Here we compare 15 crystals that contain carbon. We calculate their density of states near the Fermi level and Fermi velocity with LAK, using VASP 6.6.1. The structures come from an earlier relaxation with r2SCAN. The formula fixes the mean atomic mass, so no calculation enters it.

```
crystal           DOS within 0.2 eV of the Fermi level (states/eV per atom)  mean atomic mass (u)  mean Fermi velocity (×10⁵ m/s)
HfTiCN (P4/mmm)                                                       0.288                 63.09                           6.889
Hf2SiC (Imm2)                                                         0.670                 99.27                           3.395
MoC (Cmcm)                                                            0.466                 53.98                           6.258
Ta2C (CdI2 type)                                                      0.213                124.64                           5.598
TiNbC2 (R-3m)                                                         0.295                 41.20                           6.691
TiNb2C (R-3m)                                                         0.826                 61.42                           3.524
SnGeSiC (Pmm2)                                                        0.260                 57.86                           8.569
LiMoC2 (R-3m)                                                         0.316                 31.73                           4.712
WGeC2 (R3m)                                                           0.329                 70.12                           4.294
TaNbCN (P4/mmm)                                                       0.382                 74.97                           8.769
TiNbSiC (R3m)                                                         0.573                 45.22                           4.272
SiC (Pmma)                                                            0.188                 20.05                           8.652
Hf2GeC (Imm2)                                                         0.652                110.41                           3.464
Nb2AlC (R-3m)                                                         0.561                 56.20                           4.303
TaC (P6_3/mmc)                                                        0.392                 96.48                           6.714
```

Where the density of states near the Fermi level is higher, the Fermi velocity tends to be lower. TaNbCN and Ta2C break the tendency. The density of states near the Fermi level is higher for TaNbCN (0.382 states/eV per atom, against 0.213 states/eV per atom), while the Fermi velocity is higher for TaNbCN (8.769 ×10⁵ m/s, against 5.598 ×10⁵ m/s).